For 10 crystals of space group Immm, I calculated the densities of states near the Fermi level with LDA, using FLEUR MaX-R8.1. The values are collected below. Before these calculations, the structures were relaxed with a different method, PBEsol. The mean atomic mass follows from the formula alone and was not calculated.

| crystal | mean atomic mass (u) | DOS within 0.2 eV of the Fermi level (states/eV per atom) |
|---|---|---|
| Zr2VN3 | 45.90 | 0.582 |
| Ti2MoN3 | 38.95 | 0.452 |
| AgAu2 | 167.27 | 0.262 |
| ZrHf2MoPb2 | 159.76 | 0.519 |
| Hf3V2N5 | 70.74 | 0.591 |
| AuPd2 | 136.60 | 1.325 |
| In3Cu | 102.00 | 0.379 |
| CoW2B2 | 89.65 | 0.472 |
| Cu2Pt | 107.39 | 0.417 |
| Ti2WN3 | 53.60 | 0.443 |

Comparing the density of states near the Fermi level with the mean atomic mass across the table, no consistent relation emerges. AgAu2 shows the lowest density of states near the Fermi level (0.262 states/eV per atom), and AuPd2 the highest (1.325 states/eV per atom).